Values of density of states near the Fermi level and work function for 8 films that contain tungsten. They were calculated in SIESTA 5.4.2 with BLYP. Before these calculations, all structures had been relaxed with PBEsol.

| crystal | crystal structure | film | DOS within 0.2 eV of the Fermi level (states/eV per atom) | work function (eV) |
|---|---|---|---|---|
| AlW2(001) | Fmmm | 19.6 Å | 0.72 | 4.817 |
| HfCoW(110) | Fmmm | 4.3 Å | 1.31 | 3.195 |
| W2Mo(001) | I4/mmm | 9.4 Å | 0.96 | 3.258 |
| TaVWSi6(110) | I4mm | 9.0 Å | 0.72 | 3.621 |
| WO2(100) | rutile | 5.0 Å | 0.52 | 5.933 |
| CoWP(010) | Pnma | 5.6 Å | 0.93 | 4.214 |
| AgW3(111) | Cu3Au type | 4.6 Å | 1.40 | 4.074 |
| Ta2WMoN4(010) | Cm | 4.6 Å | 0.36 | 2.973 |

For density of states near the Fermi level, the top value is 1.40 states/eV per atom, for AgW3(111). The bottom value is 0.36 states/eV per atom, for Ta2WMoN4(010). Sorting by density of states near the Fermi level does not put the work function in any clear order.